# Maximum gap near the Fermi level and maximum shift of a host atom across point defects in crystals that contain tellurium

Take 16 point defects in crystals that contain tellurium. Their maximum gap near the Fermi level and maximum shift of a host atom, as listed below, were obtained from rev-vdW-DF2 calculations in VASP.

| crystal | crystal structure | defect | max. gap near the Fermi level (eV) | max. shift of a host atom (Å) |
|---|---|---|---|---|
| GeBi2Sb2Te7 | P-3m1 | Te interstitial, cell of 37 atoms | 0.271 | 1.124 |
| SnSb2Te4 | R-3m | O interstitial, cell of 29 atoms | 0.212 | 0.525 |
| GeBiSb3Te7 | P3m1 | Te vacancy (site 4 of 7), cell of 35 atoms | 0.289 | 0.411 |
| Ge2TeS | R3m | Ge-on-Te antisite, cell of 28 atoms | 0.579 | 0.288 |
| W4Te3Se5 | Pm | W-on-Te antisite (site 2 of 3), cell of 24 atoms | 0.291 | 0.266 |
| WMoTe4 | P-6m2 | Te vacancy (next to 3 W), cell of 23 atoms | 0.247 | 0.244 |
| W3MoTe3Se5 | P3m1 | Te vacancy (site 1 of 3), cell of 35 atoms | 0.456 | 0.238 |
| GeBi2Te4 | R-3m | Bi-on-Ge antisite, cell of 28 atoms | 0.352 | 0.194 |
| Ge2As2Te5 | P-3m1 | Ge-on-As antisite, cell of 36 atoms | 0.229 | 0.133 |
| WTeSe | P3m1 | Te-on-Se antisite (site 3 of 4), cell of 36 atoms | 0.453 | 0.105 |
| Sc2Ge2Te5 | P-3m1 | Sc-on-Ge antisite, cell of 36 atoms | 0.696 | 0.093 |
| Mo2TeSeS2 | P3m1 | Te-on-S antisite (site 2 of 2), cell of 24 atoms | 0.377 | 0.085 |
| W4Te7Se | Pm | Se-on-Te antisite (site 4 of 7), cell of 24 atoms | 0.773 | 0.060 |
| W2TeSe3 | P3m1 | Se-on-Te antisite (site 1 of 2), cell of 36 atoms | 0.695 | 0.047 |
| WMo3Te8 | Imm2 | W-on-Mo antisite (site 2 of 2), cell of 24 atoms | 0.735 | 0.006 |
| WMoTe2Se2 | P-6m2 | W-on-Mo antisite, cell of 24 atoms | 0.759 | 0.005 |

Put the maximum shift of a host atom next to the maximum gap near the Fermi level. Where the maximum shift of a host atom is larger, the maximum gap near the Fermi level is mostly smaller. Compare the Ge-on-Te antisite in Ge2TeS with the Ge-on-As antisite in Ge2As2Te5. The maximum shift of a host atom is 0.288 Å for the Ge-on-Te antisite in Ge2TeS and 0.133 Å for the Ge-on-As antisite in Ge2As2Te5. The maximum gap near the Fermi level is 0.579 eV for the Ge-on-Te antisite in Ge2TeS and 0.229 eV for the Ge-on-As antisite in Ge2As2Te5. So here the trend breaks, since the maximum gap near the Fermi level of the Ge-on-Te antisite in Ge2TeS is larger.

Look at the 3 crystals that contain antimony. On average their maximum shift of a host atom is 0.687 Å. For the rest it is 0.136 Å. In the table, the Te interstitial in GeBi2Sb2Te7 has the largest maximum shift of a host atom. That value is 1.124 Å. At the other end sits the W-on-Mo antisite in WMoTe2Se2, with 0.005 Å.